Surface energy and band gap in a set of films with (100) faces that contain oxygen

The table lists 10 films with (100) faces that contain oxygen with their surface energy and band gap, calculated with r2SCAN+rVV10 in the unnamed code.

\begin{tabular}{lrrrr}
\hline
crystal & crystal structure & film & surface energy (J/m²) & band gap (eV) \\
\hline
IrO2(100) & rutile & 4.5 Å & 2.53 & 0.0 \\
Ca2PtO4(100) & Pbam & 11.4 Å & 2.22 & 0.6 \\
Ca2SnO4(100) & Pbam & 8.6 Å & 1.95 & 2.0 \\
InHO2(100) & Pmn2\_1 & 13.3 Å & 1.57 & 2.2 \\
HfTiO4(100) & C2/m & 5.1 Å & 1.32 & 3.2 \\
KLaTi2O6(100) & I-42m & 10.9 Å & 1.27 & 2.8 \\
WO3(100) & P4/ncc & 10.5 Å & 1.06 & 1.8 \\
Ba2CuO3(100) & Immm & 3.8 Å & 0.90 & 0.0 \\
Sr3SiO(100) & Pnma & 3.5 Å & 0.82 & 0.2 \\
TiGeO4(100) & Cmmm & 6.4 Å & 0.79 & 3.2 \\
\hline
\end{tabular}

Averaged over the 3 crystals that contain titanium, the band gap is 3.1 eV. For the remaining crystals the mean is 1.0 eV. Knowing the band gap of a crystal in this table says little about its surface energy.